For 7 crystals of space group Amm2 that contain aluminium, the density and volume per atom were calculated with PBE in GPAW. The results follow. Mean atomic mass is determined by the formula and was not calculated.

| crystal | mean atomic mass (u) | density (g/cm³) | volume per atom (Å³) |
|---|---|---|---|
| Al3GeB5 | 23.07 | 3.6 | 10.552 |
| Al2B2SbN3 | 29.92 | 3.4 | 14.495 |
| TiAl4Cu | 36.56 | 4.0 | 15.214 |
| Al3GaAsP3 | 39.81 | 3.1 | 21.651 |
| TiTaAl4 | 56.12 | 5.7 | 16.375 |
| TiTaAl3Ag | 69.61 | 7.0 | 16.551 |
| Al2In6Te7S | 104.26 | 5.5 | 31.569 |

A larger volume per atom generally goes with a higher mean atomic mass. An exception is Al3GaAsP3. With a larger volume per atom than TiTaAl4 (21.651 Å³ and 16.375 Å³), it has the lower mean atomic mass (39.81 u and 56.12 u). Of all entries, Al2In6Te7S has the largest volume per atom, at 31.569 Å³. Al3GeB5 has the smallest, at 10.552 Å³.